Calculated values of elastic constant C33, elastic constant C12 and maximum zone-centre phonon frequency without LO shift for 7 crystals that contain calcium follow. Method: PBEsol, program: GPAW.

| crystal | C33 (GPa) | C12 (GPa) | max. phonon at Γ, no LO shift (cm⁻¹) |
|---|---|---|---|
| CaIn2Te4 (I-4) | 12.93 | 17.0 | 179 |
| Ca2MgTe3 (P-3m1) | 73.22 | 25.4 | 245 |
| CaPb2SbP (P3m1) | 47.97 | 25.5 | 239 |
| CaLiGa (P-6m2) | 35.40 | 26.5 | 343 |
| Ca2PbN2 (I4/mmm) | 184.64 | 45.3 | 516 |
| CaMgGe2O6 (R-3) | 177.18 | 84.7 | 651 |
| CaPbO2 (P-6m2) | 247.44 | 93.6 | 460 |

Crystals with a higher elastic constant C12 mostly have a higher maximum zone-centre phonon frequency without LO shift as well. Counterexample: CaPb2SbP, elastic constant C12 25.5 GPa, maximum zone-centre phonon frequency without LO shift 239 cm⁻¹, against Ca2MgTe3, elastic constant C12 25.4 GPa, maximum zone-centre phonon frequency without LO shift 245 cm⁻¹. The elastic constant C12 is higher for CaPb2SbP, the maximum zone-centre phonon frequency without LO shift lower. CaMgGe2O6 has the highest maximum zone-centre phonon frequency without LO shift in the table, 651 cm⁻¹, and CaIn2Te4 the lowest, 179 cm⁻¹.